So far, 13 crystals of space group I-4m2 have been calculated with r2SCAN in GPAW 26.7.0, and their band gap and formation energy are listed in the table. Mean atomic masses were taken from the formulas, not from the calculations.

| crystal | mean atomic mass (u) | band gap (eV) | formation energy (eV/atom) |
|---|---|---|---|
| Zr2SiSnO8 | 38 | 4.252 | -2.9441 |
| ZrHfSiSnO8 | 45 | 4.246 | -2.9514 |
| HfBN2Cl | 51 | 3.322 | -1.3541 |
| ZrBN2Cl | 33 | 2.977 | -1.3634 |
| TiBN2Cl | 24 | 1.550 | -1.0042 |
| CdPbSeS | 108 | 0.278 | -0.6440 |
| ScPbBiTe4 | 139 | 0.000 | -0.6045 |
| Hf4CN2 | 108 | 0.000 | -1.4033 |
| SnAs2Se4 | 83 | 0.000 | -0.0492 |
| GeBi2Se4 | 115 | 0.000 | -0.2319 |
| GeSb2Te2Se2 | 104 | 0.000 | -0.0362 |
| Hg3Te2Se | 156 | 0.000 | -0.2375 |
| GaPbBiTe4 | 142 | 0.000 | -0.1317 |

Looking across the table, band gap tends to fall as formation energy rises, although the trend is not strict. For CdPbSeS and Hf4CN2, things go the other way: CdPbSeS leads in formation energy with -0.6440 eV/atom against -1.4033 eV/atom, but its band gap is larger, at 0.278 eV compared with 0.000 eV.